Crystals that contain copper and their formation energy, Young's modulus and maximum zone-centre phonon frequency without LO shift

We consider here 10 crystals that contain copper, whose formation energy, Young's modulus and maximum zone-centre phonon frequency without LO shift were computed with PBEsol in the unnamed plane-wave code and are listed in the table that follows. Calculations of this kind do not reveal whether all of these crystals can actually be made, and some of them exist only on paper.

<table>
<tr><th>crystal</th><th>structure</th><th>formation energy (eV/atom)</th><th>Young's modulus (GPa)</th><th>max. phonon at Γ, no LO shift (cm⁻¹)</th></tr>
<tr><td>MgCu3O4</td><td>P4/mmm</td><td>-1.0313</td><td>154.90</td><td>466.95</td></tr>
<tr><td>Co2CuBiO4</td><td>C2/m</td><td>-0.8558</td><td>167.14</td><td>628.81</td></tr>
<tr><td>Cs2InCuO2</td><td>C2/m</td><td>-0.7906</td><td>13.49</td><td>554.39</td></tr>
<tr><td>Li2CuPS4</td><td>I-4</td><td>-0.7566</td><td>51.41</td><td>506.21</td></tr>
<tr><td>NbAlCuAg</td><td>P4mm</td><td>-0.1151</td><td>173.06</td><td>327.03</td></tr>
<tr><td>Ti2CuAg</td><td>P4mm</td><td>-0.1004</td><td>161.41</td><td>304.18</td></tr>
<tr><td>CdCu2SiTe4</td><td>Aem2</td><td>-0.0624</td><td>47.14</td><td>334.29</td></tr>
<tr><td>Cu7Pd</td><td>Fm-3m</td><td>-0.0445</td><td>171.41</td><td>278.39</td></tr>
<tr><td>Ni3Cu</td><td>Cu3Au type</td><td>0.0364</td><td>240.48</td><td>295.57</td></tr>
<tr><td>CoCu</td><td>Amm2</td><td>0.1599</td><td>190.70</td><td>287.49</td></tr>
</table>

The Young's modulus is highest for Ni3Cu, with 240.48 GPa, and lowest for Cs2InCuO2, with 13.49 GPa. On the whole, crystals with a higher Young's modulus have a lower maximum zone-centre phonon frequency without LO shift, though the tendency is not without exceptions. Compare Co2CuBiO4 with CdCu2SiTe4. With 167.14 GPa against 47.14 GPa, Co2CuBiO4 has a higher Young's modulus, yet its maximum zone-centre phonon frequency without LO shift of 628.81 cm⁻¹ is higher than the 334.29 cm⁻¹ of CdCu2SiTe4.